# Minimum direct gaps of crystals that contain calcium: calculated values

The table lists the calculated minimum direct gaps of 7 crystals that contain calcium, obtained at the revPBE level with ABINIT 10.8.3. The calculations started from structures that had already been relaxed with PBEsol. The column of mean atomic masses derived from the formulas, not from the calculations.

<table>
<tr><th>crystal</th><th>minimum direct gap (eV)</th><th>mean atomic mass (u)</th></tr>
<tr><td>BaCaTi2O6 (I-42m)</td><td>2.11</td><td>36.9</td></tr>
<tr><td>SrCaTi2O6 (I-42m)</td><td>2.33</td><td>31.9</td></tr>
<tr><td>Ca2ZrTiO6 (Fm-3m)</td><td>2.58</td><td>31.5</td></tr>
<tr><td>Ca2ZrTiO6 (P4/mmm)</td><td>2.62</td><td>31.5</td></tr>
<tr><td>CaTi2PbO6 (I-42m)</td><td>1.93</td><td>43.9</td></tr>
<tr><td>Ca2ZrTiO6 (Amm2)</td><td>2.90</td><td>31.5</td></tr>
<tr><td>Ca2ZrTiO6 (I4/m)</td><td>3.00</td><td>31.5</td></tr>
</table>

Among these crystals, Ca2ZrTiO6 (I4/m) had the largest minimum direct gap, at 3.00 eV, and CaTi2PbO6 the smallest, at 1.93 eV. Crystals with a larger minimum direct gap mostly had a lower mean atomic mass.